For 16 films that contain arsenic, the electron affinity and minimum direct gap were calculated with PBE using GPAW, and the results are collected in the following table.

```
crystal             crystal structure                    film  electron affinity (eV)  minimum direct gap (eV)
Al2AsP(11-20)                     R3m                   6.0 Å                     5.1                      0.4
In2AsN(11-20)                    P3m1                   5.9 Å                     4.6                      0.6
Al4GaAs2P3(100)                  Imm2                   5.9 Å                     4.9                      0.6
AlIn2As3(010)                      Cc                  19.2 Å                     4.3                      0.7
Ga5InAs6(010)                      Cm                   6.2 Å                     4.7                      0.7
GaIn2Sb2As(010)                    Cm                   6.7 Å                     4.4                      0.7
InAs(110)                 zinc blende                   8.7 Å                     4.1                      0.8
BaGa2As2(010)                  P2_1/c                  10.1 Å                     3.4                      0.8
In2AsP(110)                         –   9 Å, P at the surface                     4.3                      0.8
BaCd2As2(10-11)                 P-3m1                   3.5 Å                     3.0                      0.9
Ge15As2N18(0001)                    –  8 Å, As at the surface                     4.6                      1.0
Li3As(110)                      Fm-3m                  15.2 Å                     2.8                      1.1
Al3Ga2SbAs4(11-20)                R3m                   8.3 Å                     4.1                      1.3
AlAs(110)                 zinc blende                  12.2 Å                     4.3                      1.6
AlGa2As3(11-20)                  P3m1                   4.1 Å                     3.6                      1.8
Al2InAs2P(100)                   Imm2                   4.1 Å                     3.6                      2.0
```

The electron affinity spans from 2.8 eV for Li3As(110) up to 5.1 eV for Al2AsP(11-20). On the whole, a larger electron affinity goes with a smaller minimum direct gap in this table. An exception to the tendency is found in AlAs(110) and BaGa2As2(010), where the electron affinity is larger for AlAs(110) (4.3 eV versus 3.4 eV) while the minimum direct gap of AlAs(110) is larger (1.6 eV versus 0.8 eV).